The following table gives calculated surface energy, mean nearest-neighbour distance and maximum atomic spin moment for 10 films with (110) faces. The calculations used PBEsol and were carried out in VASP.

```
crystal	crystal structure	film	surface energy (J/m²)	mean nearest-neighbour distance (Å)	max. spin moment of an atom (μB)
Co(110)	fcc	3.7 Å	2.90	2.300	1.876
Fe2Ni(110)	I4/mmm	8.6 Å	2.76	2.425	2.835
VFe(110)	CsCl type	12.0 Å	2.64	2.401	0.864
CoPt(110)	P4/mmm	11.3 Å	2.59	2.561	1.962
Al2CoRu(110)	P4/mmm	6.2 Å	2.48	2.474	0.582
FeRh(110)	CsCl type	10.5 Å	2.23	2.532	3.184
FeCoPt2(110)	Pmmm	4.3 Å	2.03	2.522	3.059
VNiP(110)	half-Heusler	9.5 Å	1.62	2.275	1.653
CoSi(110)	CsCl type	11.7 Å	1.14	2.330	0.562
TbSe(110)	rock salt	4.1 Å	1.00	2.768	5.504
```

- In most rows, a larger maximum atomic spin moment is paired with a larger mean nearest-neighbour distance. Treat this as a tendency, not a rule.
- A counterexample: Co(110) (maximum atomic spin moment 1.876 μB, mean nearest-neighbour distance 2.300 Å) and Al2CoRu(110) (maximum atomic spin moment 0.582 μB, mean nearest-neighbour distance 2.474 Å). The maximum atomic spin moment of Co(110) is larger, yet its mean nearest-neighbour distance is smaller.
- The largest mean nearest-neighbour distance in the table belongs to TbSe(110), and the smallest mean nearest-neighbour distance belongs to VNiP(110).